For 16 crystals of space group P-3m1, we calculated the volume per atom and density with PBE, using VASP. The results are collected in the table below. The mean atomic mass in the table is not a result of the calculations but follows directly from the formula.

| crystal | mean atomic mass (u) | volume per atom (Å³) | density (g/cm³) |
|---|---|---|---|
| Lu2ScTl9 | 186 | 26.531 | 11.65 |
| HgPb2Te2Se | 158 | 31.485 | 8.34 |
| ZnCd2Te3 | 112 | 27.146 | 6.86 |
| ScAg3Bi2Se6 | 105 | 24.257 | 7.19 |
| Ni5Te8 | 101 | 21.944 | 7.65 |
| Ag3Bi2AsS6 | 84 | 21.404 | 6.52 |
| Nb4BPTe2 | 84 | 18.211 | 7.62 |
| Mg2Sb3 | 83 | 28.175 | 4.88 |
| ScBi3O6 | 77 | 16.540 | 7.71 |
| Ba2ZrHfS6 | 74 | 25.916 | 4.72 |
| Hf2TiCrN4 | 64 | 10.876 | 9.79 |
| Ba3Ti2NbO9 | 50 | 13.468 | 6.12 |
| Y2SO2 | 48 | 16.589 | 4.84 |
| Al3NiCu | 41 | 14.393 | 4.69 |
| ScAlInN3 | 38 | 10.997 | 5.76 |
| Ca2PbH6 | 33 | 14.052 | 3.85 |

In general, the volume per atom is larger where the mean atomic mass is higher, with some exceptions. ScAg3Bi2Se6 runs against this trend. Its mean atomic mass is higher than that of Mg2Sb3 (105 u against 83 u), yet its volume per atom is smaller (24.257 Å³ against 28.175 Å³).

A further exception is found for Nb4BPTe2 and Ba2ZrHfS6: Nb4BPTe2 has the higher mean atomic mass (84 u against 74 u), yet its volume per atom of 18.211 Å³ is smaller than the value of 25.916 Å³ for Ba2ZrHfS6. Of all entries, HgPb2Te2Se shows the largest volume per atom and Hf2TiCrN4 the smallest, at 31.485 Å³ and 10.876 Å³ respectively. Whether each of these crystals can actually be made is not shown by such calculations. Some of them are known only on paper.